The data set contains 8 films with (100) faces that contain palladium. For each, the work function and maximum atomic spin moment were calculated with PBE, using VASP.

| crystal | crystal structure | film | work function (eV) | max. spin moment of an atom (μB) |
|---|---|---|---|---|
| FeCoPd(100) | I4mm | 7.0 Å | 4.33 | 3.0 |
| Ni3Pd(100) | Pmmn | 8.4 Å | 5.05 | 0.8 |
| CoPdPt2(100) | – | 9 Å, Co at the surface | 5.28 | 2.2 |
| CoPd(100) | C2/m | 4.4 Å | 4.94 | 2.0 |
| GdPdRuSi2(100) | I-4m2 | 6.1 Å | 4.06 | 6.8 |
| GdPd2P2(100) | I4/mmm | 8.2 Å | 3.98 | 6.8 |
| Ni2PdPt(100) | – | 9 Å, Pd at the surface | 5.04 | 0.9 |
| CoNi3PdPt(100) | – | 13 Å, Pd at the surface | 4.87 | 1.9 |

Of the crystals listed, 3 contain nickel. Their mean maximum atomic spin moment is 1.2 μB, against 4.2 μB for the remainder. As a tendency, the maximum atomic spin moment is smaller for crystals whose work function is larger. The tendency does not hold for CoPdPt2(100) and Ni2PdPt(100). Although the work function of CoPdPt2(100) is larger (5.28 eV compared with 5.04 eV), its maximum atomic spin moment, 2.2 μB, is larger than that of Ni2PdPt(100), 0.9 μB.